For 12 crystals of the CsCl type we ran r2SCAN+rVV10 calculations in VASP. The table shows the resulting lattice parameter a, density of states near the Fermi level and density. The mean atomic mass in the table is not a calculated result. It follows directly from the formula.

| crystal | a (Å) | mean atomic mass (u) | DOS within 0.2 eV of the Fermi level (states/eV per atom) | density (g/cm³) |
|---|---|---|---|---|
| LiAu | 3.0818 | 102 | 0.22 | 11.6 |
| LiAg | 3.1269 | 57 | 0.27 | 6.2 |
| AlPt | 3.0605 | 111 | 0.31 | 12.9 |
| AlNi | 2.8571 | 43 | 0.40 | 6.1 |
| MgPd | 3.1442 | 65 | 0.41 | 7.0 |
| ScPt | 3.2783 | 120 | 0.55 | 11.3 |
| SnPb | 3.8507 | 163 | 0.58 | 9.5 |
| CoPd | 3.0063 | 83 | 0.75 | 10.1 |
| TaAl | 3.2035 | 104 | 0.87 | 10.5 |
| LaCd | 3.9119 | 126 | 1.30 | 7.0 |
| TaRu | 3.1531 | 141 | 1.45 | 14.9 |
| TiIr | 3.0994 | 120 | 1.70 | 13.4 |

LaCd comes out on top in lattice parameter a, at 3.9119 Å, while AlNi sits at the bottom with 2.8571 Å. On the whole, a larger lattice parameter a goes with a higher mean atomic mass in this table. Expect some exceptions. Not every pair follows this. For MgPd the lattice parameter a is 3.1442 Å and the mean atomic mass is 65 u. For AlPt they are 3.0605 Å and 111 u. So the larger lattice parameter a here comes with the lower mean atomic mass. The lattice parameter a of LiAg (3.1269 Å) is very close to that of TiIr (3.0994 Å). Their mean atomic mass, 57 u and 120 u, is clearly different.